This table collects calculated values of volume per atom and formation energy for 11 crystals that contain nitrogen. The calculations used PBEsol as implemented in GPAW. The column of mean atomic masses is taken from the formulas rather than computed.

| crystal | structure | volume per atom (Å³) | formation energy (eV/atom) | mean atomic mass (u) |
|---|---|---|---|---|
| Be3NF3 | Pm-3m | 6.9 | -2.114 | 14 |
| Zr2Ti3N5 | C2/m | 10.4 | -1.874 | 40 |
| ScN | WC type | 11.4 | -1.553 | 29 |
| Lu3InN | Pm-3m | 19.7 | -1.076 | 131 |
| Ta3CN2 | Amm2 | 11.5 | -0.994 | 97 |
| TaNb4N5 | P-6m2 | 10.6 | -1.358 | 62 |
| Nb3V2N5 | Cm | 9.8 | -1.308 | 45 |
| Ta2Nb3N5 | Cm | 10.6 | -1.353 | 71 |
| Ti2W2CN | I-4m2 | 12.3 | -0.604 | 82 |
| Hf3Al2MoN2 | P3m1 | 14.8 | -0.946 | 89 |
| RuMoN2 | P-3m1 | 9.7 | -0.044 | 56 |

Among these crystals, Lu3InN reaches the largest volume per atom. The crystal with the smallest volume per atom is Be3NF3. On the whole, the crystals with the larger volume per atom are also those with the higher mean atomic mass. The tendency does not hold for ScN and RuMoN2. Although the volume per atom is larger for ScN, at 11.4 Å³ compared with 9.7 Å³, its mean atomic mass of 29 u is lower than the 56 u of RuMoN2. With a volume per atom of 11.4 Å³, ScN is close to Ta3CN2 at 11.5 Å³. Its mean atomic mass of 29 u, however, lies well apart from the 97 u of Ta3CN2.